Data: minimum direct gap, density, maximum zone-centre phonon frequency without LO shift and minimum optical phonon frequency of crystals of space group P3m1 that contain selenium

The following 9 crystals of space group P3m1 that contain selenium are listed with their minimum direct gap, density, maximum zone-centre phonon frequency without LO shift and minimum optical phonon frequency, as calculated in VASP 6.6.1 with PBE.

\begin{tabular}{lrrrr}
\hline
crystal & minimum direct gap (eV) & density (g/cm³) & max. phonon at Γ, no LO shift (cm⁻¹) & min. optical phonon at Γ (cm⁻¹) \\
\hline
Zn2BeSeS2 & 1.86 & 4.05 & 568.9 & 57 \\
Zn3HgSe4 & 0.15 & 5.85 & 220.0 & 24 \\
Ge2SnTeSe2 & 0.43 & 5.66 & 179.0 & 51 \\
ZrZnSeC & 0.85 & 5.13 & 720.6 & 74 \\
ZnSnSeS & 1.25 & 4.28 & 276.4 & 32 \\
CdPbSe2 & 1.48 & 5.70 & 167.6 & 21 \\
Zn3Te2Se & 0.54 & 5.33 & 207.3 & 42 \\
Mg4TeSe2S & 1.58 & 3.12 & 349.8 & 36 \\
ZnCdTeSe & 0.62 & 5.38 & 192.2 & 38 \\
\hline
\end{tabular}

Density ranges from 3.12 g/cm³ for Mg4TeSe2S to 5.85 g/cm³ for Zn3HgSe4. The table shows a tendency toward a lower density in crystals with a higher maximum zone-centre phonon frequency without LO shift.

Zn3HgSe4 and Ge2SnTeSe2 depart from this. The maximum zone-centre phonon frequency without LO shift of Zn3HgSe4 is higher (220.0 cm⁻¹ against 179.0 cm⁻¹), but its density is higher (5.85 g/cm³ against 5.66 g/cm³). The 3 crystals that contain sulfur have a mean density of 3.82 g/cm³, the others one of 5.51 g/cm³.